**Table of elastic constant C13, bulk modulus and formation energy for crystals of space group R-3m**

The following table holds results for 17 crystals of space group R-3m, namely their elastic constant C13, bulk modulus and formation energy. These were computed with PET-MAD-S 1.6 in UPET 0.3.1.

| crystal | C13 (GPa) | bulk modulus (GPa) | formation energy (eV/atom) |
|---|---|---|---|
| LaY4N5 | 72.46 | 144.81 | -1.913 |
| Zr2Hf2AsC3 | 114.53 | 184.61 | -1.131 |
| Ca6As3P | 28.48 | 40.46 | -1.085 |
| HfNb4C2N3 | 193.36 | 253.47 | -1.060 |
| ZrNb4C2N3 | 187.90 | 252.15 | -1.049 |
| Hf2GaC | 48.42 | 136.77 | -0.854 |
| MgPb3Se4 | 40.17 | 51.43 | -0.852 |
| Ta4Nb3C7 | 177.71 | 233.51 | -0.724 |
| Cd2NF | 68.84 | 97.61 | -0.632 |
| Li2Ga4PtRh | 48.35 | 98.79 | -0.628 |
| ZrHfH4 | 69.24 | 104.69 | -0.558 |
| Rb4ZnP2 | 8.94 | 16.25 | -0.504 |
| ZnPbTe2 | 31.01 | 46.18 | -0.363 |
| Ta2NbW2C5 | 210.36 | 279.48 | -0.341 |
| Ba5Al9 | 22.23 | 38.25 | -0.292 |
| ZrMoSi2 | 117.93 | 135.99 | -0.276 |
| Ag4AsCl | 31.46 | 42.27 | -0.010 |

Across most of the table, the crystals with a higher elastic constant C13 are also the ones with a higher bulk modulus. This does not hold for ZrHfH4 and Hf2GaC. Although ZrHfH4 has the higher elastic constant C13 of the two (69.24 GPa against 48.42 GPa), its bulk modulus is lower, at 104.69 GPa against 136.77 GPa. If only the 4 crystals that contain niobium are considered, the mean bulk modulus is 254.65 GPa. The remaining crystals give a mean of 87.55 GPa.